## Density and minimum direct gap for a set of crystals of space group Fddd

For 13 crystals of space group Fddd, the density and minimum direct gap were computed with r2SCAN, using the unnamed plane-wave code. The results are given in the table. The mean atomic mass is included for reference. It is fixed by the formula, not computed. These results do not establish that every crystal listed can be made. Some exist only as computed structures.

```
crystal     density (g/cm³)  minimum direct gap (eV)  mean atomic mass (u)
LiAuTe                  6.9                      2.0                110.50
K2Au2GeSe4              5.6                      1.7                 95.63
LiAuS                   6.9                      1.8                 78.66
K2Ag2GeSe4              4.5                      1.6                 75.83
LiAuO                   9.5                      1.0                 73.30
K2Na2GeSe4              3.1                      2.1                 56.97
K2Li2GeSe4              3.3                      1.9                 53.40
Al2Ru                   6.2                      1.3                 51.68
Ag2SeO4                 5.8                      1.1                 51.24
Ag2SO4                  5.4                      2.0                 44.54
SrN6                    2.7                      4.2                 24.52
Na2SO4                  2.7                      6.0                 20.29
Li2SO4                  2.6                      7.0                 15.71
```

The minimum direct gap and the density tend to move in opposite directions here: a larger minimum direct gap usually comes with a lower density. Compare LiAuTe with K2Ag2GeSe4. Although LiAuTe has the larger minimum direct gap (2.0 eV versus 1.6 eV), its density of 6.9 g/cm³ is higher than the 4.5 g/cm³ of K2Ag2GeSe4. Averaged over the 4 crystals that contain sulfur, the minimum direct gap is 4.2 eV. For the remaining crystals the mean is 1.9 eV.